**Results for point defects in crystals that contain silicon: maximum shift of a host atom, defect formation energy and maximum gap near the Fermi level**

This table holds calculated values of the maximum shift of a host atom, defect formation energy and maximum gap near the Fermi level for 10 point defects in crystals that contain silicon, obtained with PBEsol in Quantum ESPRESSO.

| crystal | crystal structure | defect | max. shift of a host atom (Å) | defect formation energy (eV) | max. gap near the Fermi level (eV) |
|---|---|---|---|---|---|
| Si5Ge2 | R-3m | Ge-on-Si antisite (site 2 of 5), cell of 42 atoms | 0.040 | -0.015 | 0.44 |
| Si7Ge | P-43m | Li interstitial, cell of 33 atoms | 0.085 | 0.120 | 0.26 |
| Si3Ge3N8 | P-6 | N vacancy (next to 3 Ge), cell of 27 atoms | 0.114 | 3.139 | 1.49 |
| Si5GeN8 | I-4 | N vacancy (next to 3 Si), cell of 27 atoms | 0.184 | 5.307 | 1.17 |
| MgSiO3 | C2/m | Mg vacancy, cell of 29 atoms | 0.222 | 7.766 | 4.22 |
| SiO2 | C2 | O vacancy (site 5 of 5), cell of 35 atoms | 0.235 | 5.915 | 4.66 |
| Hf2SiGeO8 | I-4 | O vacancy (next to 1 Ge), cell of 23 atoms | 0.345 | 4.033 | 3.17 |
| SiGeSn2O8 | C2 | Li interstitial, cell of 25 atoms | 0.394 | -2.163 | 2.02 |
| SiPb6O8 | P6_3mc | Cu interstitial, cell of 31 atoms | 0.527 | 1.628 | 0.95 |
| Y2HfSiO7 | Cm | Hf interstitial, cell of 34 atoms | 0.697 | 4.301 | 3.76 |

In most cases, a crystal with a higher defect formation energy also has a larger maximum gap near the Fermi level. The tendency does not hold for the Cu interstitial in SiPb6O8 and the Li interstitial in SiGeSn2O8. With 1.628 eV against -2.163 eV, the Cu interstitial in SiPb6O8 has the higher defect formation energy, yet its maximum gap near the Fermi level is smaller: 0.95 eV against 2.02 eV. The mean maximum gap near the Fermi level is 3.13 eV among the 6 crystals that contain oxygen and 0.84 eV among the others.

Each defect is neutral, and its energy counts the atoms it adds or removes against the pure elements.